The following maximum atomic spin moment, maximum shift of a host atom and defect formation energy values were obtained from unnamed-code calculations with PBE+D3(BJ). The set comprised 6 point defects in crystals that contain sulfur.

\begin{tabular}{lrrrrr}
\hline
crystal & crystal structure & defect & max. spin moment of an atom (μB) & max. shift of a host atom (Å) & defect formation energy (eV) \\
\hline
VWS4 & Amm2 & V-on-W antisite, −3\% biaxial strain in the (10-10) plane, cell of 24 atoms & 0.542 & 0.054 & -0.09 \\
VMoTe2S2 & P3m1 & Mo-on-V antisite, cell of 24 atoms & 0.415 & 0.048 & 0.38 \\
VWSe2S2 & P3m1 & Se-on-S antisite (next to 3 V), cell of 24 atoms & 0.675 & 0.041 & 0.51 \\
GaS & P6\_3/mmc & S-on-Ga antisite, cell of 32 atoms & 0.304 & 0.766 & 1.11 \\
NbVW2S8 & Pmm2 & S vacancy (site 4 of 4), cell of 23 atoms & 0.000 & 0.473 & 2.11 \\
VMoS4 & P-3m1 & S vacancy (site 4 of 4), cell of 47 atoms & 0.640 & 0.037 & 3.33 \\
\hline
\end{tabular}

The maximum shift of a host atom was largest for the S-on-Ga antisite in GaS (0.766 Å) and smallest for the S vacancy in VMoS4 (0.037 Å). As a rule, where the maximum atomic spin moment was larger, the maximum shift of a host atom was smaller. The trend did not hold for the V-on-W antisite in VWS4 compared with the Mo-on-V antisite in VMoTe2S2. Although the V-on-W antisite in VWS4 had the larger maximum atomic spin moment (0.542 μB versus 0.415 μB), its maximum shift of a host atom (0.054 Å) was larger than that of the Mo-on-V antisite in VMoTe2S2 (0.048 Å).

All defects were neutral, and their energies referred to atoms exchanged with the pure elements.